**Minimum direct gap, ionisation energy and electron affinity computed for films with (100) faces**

The table below lists the minimum direct gap, ionisation energy and electron affinity of 6 films with (100) faces, all calculated with PBE+D4 in CP2K 2026.2. Before the calculations, the structures were relaxed with a different method, r2SCAN.

| crystal | crystal structure | film | minimum direct gap (eV) | ionisation energy (eV) | electron affinity (eV) |
|---|---|---|---|---|---|
| AlGa4P5(100) | Imm2 | 7.8 Å | 1.3 | 5.444 | 4.100 |
| LaLuO3(100) | P2_1/m | 11.9 Å | 3.4 | 5.193 | 1.855 |
| AlGa2Sb3(100) | I-4m2 | 4.4 Å | 1.1 | 4.999 | 3.938 |
| KAgSb2S4(100) | C2 | 6.8 Å | 1.7 | 4.854 | 3.171 |
| Na2TeO3(100) | Pma2 | 21.2 Å | 3.2 | 4.054 | 1.494 |
| NaCuSe(100) | P4/nmm | 8.1 Å | 0.2 | 3.432 | 3.197 |

On the whole, crystals with a larger minimum direct gap tend to have a smaller electron affinity, although the trend is not without exceptions. A counterexample is AlGa4P5(100), whose minimum direct gap (1.3 eV) is larger than that of NaCuSe(100) (0.2 eV) but whose electron affinity (4.100 eV) is larger than the value for NaCuSe(100) (3.197 eV). At one end of the range sits LaLuO3(100), whose minimum direct gap is 3.4 eV, and at the other end sits NaCuSe(100), with 0.2 eV.